Distance to the site's neighbours and change in volume per atom of point defects in crystals that contain sulfur: calculated values

For 9 point defects in crystals that contain sulfur, I calculated the distance to the site's neighbours and change in volume per atom with PET-OMat-S+D3(BJ) in UPET. The results are in the table below.

| crystal | crystal structure | defect | mean distance to neighbours (Å) | change in volume (%) |
|---|---|---|---|---|
| TiSn2Se2S4 | P3m1 | 25% Al | 2.5370 | -2.88 |
| SnSeS | P-3m1 | 12.5% Ta | 2.5494 | -0.53 |
| ZrHf2Se5S | P3m1 | Nb-doped, cell of 63 atoms | 2.6262 | -0.82 |
| Hf5Se2S8 | P-3m1 | As-doped, cell of 45 atoms | 2.6854 | -0.30 |
| PtSn3SeS7 | R3m | As-doped, cell of 48 atoms | 2.6881 | 0.18 |
| Mo2TeSe2S | P3m1 | 12.5% Sb | 2.8043 | 3.25 |
| Ga3InS4 | P3m1 | Sb-doped, cell of 32 atoms | 2.8197 | 2.46 |
| MgCd2Se2S | Imm2 | Br-doped, −1.2% biaxial strain in the (001) plane, cell of 30 atoms | 2.8260 | 1.82 |
| In4Te2SeS | P3m1 | Bi-doped, −1% biaxial strain in the (0001) plane, cell of 32 atoms | 2.9061 | 0.19 |

In the table, Bi-doped In4Te2SeS has the largest distance to the site's neighbours and TiSn2Se2S4 with 25% Al the smallest distance to the site's neighbours, with values of 2.9061 Å and 2.5370 Å respectively. There is a general tendency for the distance to the site's neighbours to be larger where the change in volume per atom is larger. For Mo2TeSe2S with 12.5% Sb and Bi-doped In4Te2SeS the tendency is reversed. The change in volume per atom is 3.25 % for Mo2TeSe2S with 12.5% Sb and 0.19 % for Bi-doped In4Te2SeS, while the distance to the site's neighbours is 2.8043 Å and 2.9061 Å, so that the distance to the site's neighbours of Mo2TeSe2S with 12.5% Sb is smaller despite its larger change in volume per atom. The 3 crystals that contain tin have a mean distance to the site's neighbours of 2.5915 Å, the others one of 2.7780 Å.